## Crystals of space group Pm-3m that contain silver and their density and Poisson's ratio

The table lists the density and Poisson's ratio of 8 crystals of space group Pm-3m that contain silver. All values were calculated with PET-MAD-S 1.6 in UPET.

| crystal | density (g/cm³) | Poisson's ratio |
|---|---|---|
| La4MgIn3Ag8 | 7.929 | 0.440 |
| La4Mg3InAg8 | 7.082 | 0.472 |
| LiAlAg2 | 6.631 | 0.300 |
| NaAg3F4 | 6.015 | 0.451 |
| Sc3AgN | 5.036 | 0.259 |
| Na3AgF4 | 3.950 | 0.324 |
| Li4Mg8GaAg3 | 3.540 | 0.222 |
| Li4Mg8Ga3Ag | 3.111 | 0.190 |

The Poisson's ratio and the density tend to rise together. There may be exceptions. Not every pair follows the trend. For La4Mg3InAg8, the Poisson's ratio is 0.472 and the density is 7.082 g/cm³. For La4MgIn3Ag8, they are 0.440 and 7.929 g/cm³. So La4Mg3InAg8 has the higher Poisson's ratio but the lower density.